For 14 point defects in crystals that contain tin, we collect here the distance to the site's neighbours and change in volume per atom as calculated with PBEsol using the unnamed plane-wave code.

| crystal | crystal structure | defect | mean distance to neighbours (Å) | change in volume (%) |
|---|---|---|---|---|
| Cu3Sn | P6_3/mmc | Ge-doped, cell of 24 atoms | 2.6362 | -1.8 |
| Cu2AgSn | Pmn2_1 | Ge-doped, cell of 32 atoms | 2.7333 | -1.2 |
| Ge2SnPb | Pmm2 | 25% In | 2.7630 | -1.1 |
| Nb3Sn | Pm-3n | Ga-doped, cell of 32 atoms | 2.8607 | -0.9 |
| Si3Ge6SnPb2 | P31m | Sb-doped, cell of 36 atoms | 2.6267 | -0.3 |
| Sc2Au2GeSn | P-4m2 | Mg-doped, cell of 24 atoms | 2.6925 | 0.1 |
| Cu2ZnSnSe4 | I-4 | Co-doped, cell of 32 atoms | 2.3331 | 0.1 |
| SiGe6Sn5 | P31m | As-doped, cell of 36 atoms | 2.6603 | 0.4 |
| CuAuSn2 | P-6m2 | Pb-doped, cell of 32 atoms | 2.9160 | 0.6 |
| Si3Ge2Sn2C3 | R3m | 12.5% In | 2.4714 | 1.0 |
| CoSn2 | I4/mcm | Rh-doped, cell of 24 atoms | 2.7554 | 1.2 |
| GeSn | wurtzite | Sb-doped, cell of 36 atoms | 2.8428 | 1.6 |
| CdSnO3 | Pnma | Bi-doped, cell of 40 atoms | 2.1838 | 2.0 |
| CaSnO3 | R-3 | S-doped, cell of 40 atoms | 2.5074 | 2.7 |

The distance to the site's neighbours does not follow the change in volume per atom in any clear way across this set. On average, the change in volume per atom comes to -0.6 % for the 4 crystals that contain copper and to 0.7 % for the others. The change in volume per atom spans from -1.8 % for Ge-doped Cu3Sn up to 2.7 % for S-doped CaSnO3.